Point defects in crystals that contain oxygen and their calculated substitution energy and change in volume per atom

The table below lists the substitution energy and change in volume per atom of 15 point defects in crystals that contain oxygen, all calculated with MACE-MPA-0 in MACE.

```json
[
  {"crystal": "Zn2Al3GaO8", "crystal structure": "R-3m", "defect": "In-doped, cell of 28 atoms", "substitution energy (eV)": 1.19, "change in volume (%)": 1.796},
  {"crystal": "ZnSiO3", "crystal structure": "R3m", "defect": "In-doped, cell of 35 atoms", "substitution energy (eV)": 0.27, "change in volume (%)": 2.061},
  {"crystal": "CuO", "crystal structure": "P4_2/mmc", "defect": "N-doped, cell of 32 atoms", "substitution energy (eV)": 2.87, "change in volume (%)": -0.677},
  {"crystal": "Li7NbO6", "crystal structure": "R3", "defect": "Zn-doped, cell of 28 atoms", "substitution energy (eV)": 2.49, "change in volume (%)": 1.259},
  {"crystal": "Sc3InO", "crystal structure": "Pm-3m", "defect": "S-doped, cell of 35 atoms", "substitution energy (eV)": 3.16, "change in volume (%)": 3.514},
  {"crystal": "SrSc2O4", "crystal structure": "Cmcm", "defect": "K-doped, cell of 42 atoms", "substitution energy (eV)": 3.18, "change in volume (%)": 0.861},
  {"crystal": "Y2O3", "crystal structure": "Ia-3", "defect": "Au-doped, cell of 40 atoms", "substitution energy (eV)": 10.01, "change in volume (%)": -0.141},
  {"crystal": "Zr4O", "crystal structure": "Pm-3m", "defect": "C-doped, cell of 35 atoms", "substitution energy (eV)": 4.57, "change in volume (%)": 0.835},
  {"crystal": "MgZn3O4", "crystal structure": "Pm-3m", "defect": "N-doped, cell of 32 atoms", "substitution energy (eV)": 4.07, "change in volume (%)": -0.191},
  {"crystal": "Mg3TeO6", "crystal structure": "R-3", "defect": "N-doped, cell of 40 atoms", "substitution energy (eV)": 5.18, "change in volume (%)": 1.035},
  {"crystal": "Li2TaNbO6", "crystal structure": "R3", "defect": "Mg-doped, cell of 40 atoms", "substitution energy (eV)": -0.96, "change in volume (%)": 0.582},
  {"crystal": "RbNaH2O2", "crystal structure": "Pm", "defect": "Ba-doped, cell of 36 atoms", "substitution energy (eV)": -2.32, "change in volume (%)": 0.694},
  {"crystal": "Al2O3", "crystal structure": "R-3c", "defect": "Zr-doped, cell of 40 atoms", "substitution energy (eV)": 1.24, "change in volume (%)": 3.184},
  {"crystal": "Ca2SnO4", "crystal structure": "Pbam", "defect": "P-doped, cell of 28 atoms", "substitution energy (eV)": 5.71, "change in volume (%)": 5.180},
  {"crystal": "Ba2LaNbO6", "crystal structure": "C2/m", "defect": "Ti-doped, cell of 40 atoms", "substitution energy (eV)": 0.11, "change in volume (%)": -1.369}
]
```

The change in volume per atom is largest for P-doped Ca2SnO4 (5.180 %) and smallest for Ti-doped Ba2LaNbO6 (-1.369 %). The change in volume per atom does not follow the substitution energy in any evident way here. A similar substitution energy, 3.16 eV for S-doped Sc3InO and 3.18 eV for K-doped SrSc2O4, does not mean a similar change in volume per atom here: the values are 3.514 % and 0.861 %.

The defects are neutral, and their energies are for atoms exchanged with the pure elements.